Calculated distance to the site's neighbours and substitution energy of point defects in crystals that contain aluminium

The table summarizes MACE-MPA-0 results from MACE for the distance to the site's neighbours and substitution energy of 13 point defects in crystals that contain aluminium.

| crystal | crystal structure | defect | mean distance to neighbours (Å) | substitution energy (eV) |
|---|---|---|---|---|
| TaAl3 | Cu3Au type | Fe-doped, cell of 32 atoms | 2.75 | -1.01 |
| Al2Cu | I4/mcm | Ga-doped, cell of 24 atoms | 2.96 | 0.11 |
| AlInBAs3 | P3m1 | Hg-doped, cell of 24 atoms | 2.60 | 0.59 |
| NbAl3 | I4/mmm | V-doped, cell of 36 atoms | 2.77 | 0.82 |
| Al3Ga4As7 | R3m | Si-doped, cell of 42 atoms | 2.42 | 1.12 |
| AlMo3 | Pm-3n | Ru-doped, cell of 32 atoms | 2.77 | 1.32 |
| Al2AsP | P3m1 | Sn-doped, cell of 36 atoms | 2.66 | 1.87 |
| AlIn2N3 | P3m1 | C-doped, cell of 36 atoms | 2.14 | 1.92 |
| AlNi | CsCl type | Mg-doped, cell of 32 atoms | 2.64 | 2.23 |
| AlGa4N5 | I-4 | C-doped, cell of 30 atoms | 1.96 | 2.62 |
| Al2GaN3 | C222 | C-doped, cell of 24 atoms | 1.94 | 3.19 |
| InAlN2 | R3m | Pb-doped, cell of 28 atoms | 2.29 | 3.98 |
| Zn2Al3InO8 | Cm | Au-doped, cell of 28 atoms | 2.25 | 4.59 |

Broadly, crystals with a larger distance to the site's neighbours tend to have a lower substitution energy. Ru-doped AlMo3 does not fit this tendency: its distance to the site's neighbours is larger than that of Hg-doped AlInBAs3 (2.77 Å against 2.60 Å), yet its substitution energy is higher (1.32 eV against 0.59 eV). The defects are neutral, and their energies refer to atoms exchanged with the pure elements.